The table below gives the linear thermal expansion coefficient at 300 K and effective hole mass of 12 crystals that contain silicon. I calculated all values with r2SCAN in VASP.

| crystal | linear thermal expansion at 300 K (×10⁻⁶/K) | hole mass (mₑ) |
|---|---|---|
| SiO2 (I-42d) | 9.9 | 3.2 |
| Si2SnPbO8 (Cmmm) | 5.0 | 1.5 |
| Si3SnO8 (Cmmm) | 4.7 | 1.4 |
| Si2GeSnO8 (Cmmm) | 4.4 | 1.3 |
| HfSi2SnO8 (Cmmm) | 4.2 | 1.5 |
| Si3GeO8 (Pmmm) | 4.2 | 1.3 |
| SiGe (P-6m2) | 4.1 | 0.2 |
| SiGe (P-3m1) | 4.1 | 0.2 |
| MgSiAsP (I2_12_12_1) | 3.8 | 0.3 |
| GeSiC2 (P-4m2) | 2.8 | 0.4 |
| SiC (P6_3mc) | 2.3 | 0.6 |
| SiC (wurtzite) | 2.3 | 0.7 |

The table shows a general trend of larger linear thermal expansion coefficients at 300 K in crystals with larger effective hole masses. SiC (wurtzite) does not fit this tendency: its effective hole mass is larger than that of SiGe (P-6m2) (0.7 mₑ against 0.2 mₑ), yet its linear thermal expansion coefficient at 300 K is smaller (2.3 ×10⁻⁶/K against 4.1 ×10⁻⁶/K). Another case I found runs against the trend as well. For SiC (P6_3mc) the effective hole mass is 0.6 mₑ and for SiGe (P-3m1) it is 0.2 mₑ, so SiC (P6_3mc) has the larger effective hole mass. Even so, the linear thermal expansion coefficient at 300 K of SiC (P6_3mc), 2.3 ×10⁻⁶/K, is smaller than that of SiGe (P-3m1), 4.1 ×10⁻⁶/K. Taking the 3 crystals that contain carbon as a group, I obtain a mean linear thermal expansion coefficient at 300 K of 2.5 ×10⁻⁶/K, against 4.9 ×10⁻⁶/K for all other entries.